This table lists the mean nearest-neighbour distance and density of states near the Fermi level of 20 crystals of space group R3m. All values were calculated with PBEsol in the unnamed plane-wave code.

```
crystal,mean nearest-neighbour distance (Å),DOS within 0.2 eV of the Fermi level (states/eV per atom)
InAu2Sn2Pb,2.859,0.36
Zr2HfTi2N5,2.192,0.36
Si7Pb,2.380,0.15
Ni3Ag4Rh,2.601,1.13
K2Mg3Ga3,3.065,0.31
Ti3NbCN3,2.118,0.38
Zn2AsF,2.224,0.04
AlGa3Bi4,2.742,0.08
BaNb3O6,2.117,0.34
AlBiSbAs,2.865,0.52
Hf2VMo2N5,2.127,0.44
AlGa4As4N,2.291,0.04
Al2In2SbAs5,2.562,0.27
InBAs2,2.220,0.13
Ga3InBBi5,2.650,0.16
In2CuAu2Sb,2.692,0.36
TiVCN,2.070,0.41
GeSnC3,1.908,0.05
Zr3CN,2.261,0.70
Al3Cu3Ag,2.605,0.31
```

With mean nearest-neighbour distances of 2.220 Å and 2.261 Å, InBAs2 and Zr3CN are nearly alike in this respect. Their densities of states near the Fermi level, however, are 0.13 states/eV per atom and 0.70 states/eV per atom. Within this set, there is no clear link between mean nearest-neighbour distance and density of states near the Fermi level.